**C-axis product of resistivity and mean free path, basal-plane Drude plasma energy and volume per atom of crystals that contain aluminium**

This table holds 7 crystals that contain aluminium. For each one it gives the c-axis product of resistivity and mean free path, basal-plane Drude plasma energy and volume per atom, as calculated with PBEsol in the unnamed code.

```
crystal            c-axis product of resistivity and mean free path (×10⁻¹⁶ Ω m²)  basal-plane Drude plasma energy (eV)  volume per atom (Å³)
TaAlRhRu (P4mm)                                                             8.897                                  4.90                  14.4
Al2N (I4_1/amd)                                                            20.911                                  6.44                  11.4
AlWAsC (P3m1)                                                               4.859                                  5.04                  15.8
Al2Cu (CdI2 type)                                                          13.207                                  8.27                  14.3
TiTaAlRu (P4mm)                                                            20.616                                  4.72                  15.6
TiAlCoPt (P4mm)                                                            32.685                                  4.70                  13.6
TiNb2Al (P4/mmm)                                                           11.098                                  4.36                  16.6
```

TiNb2Al has the largest volume per atom in the table, 16.6 Å³. Al2N has the smallest, 11.4 Å³. The table shows a trend. When the c-axis product of resistivity and mean free path is larger, the volume per atom is mostly smaller. TaAlRhRu and TiTaAlRu are a counterexample. With 20.616 ×10⁻¹⁶ Ω m² against 8.897 ×10⁻¹⁶ Ω m², TiTaAlRu has the larger c-axis product of resistivity and mean free path. But its volume per atom is larger: 15.6 Å³, against 14.4 Å³ for TaAlRhRu. The c-axis product of resistivity and mean free path is almost equal for Al2N (20.911 ×10⁻¹⁶ Ω m²) and TiTaAlRu (20.616 ×10⁻¹⁶ Ω m²). The volume per atom is not: 11.4 Å³ for Al2N, 15.6 Å³ for TiTaAlRu.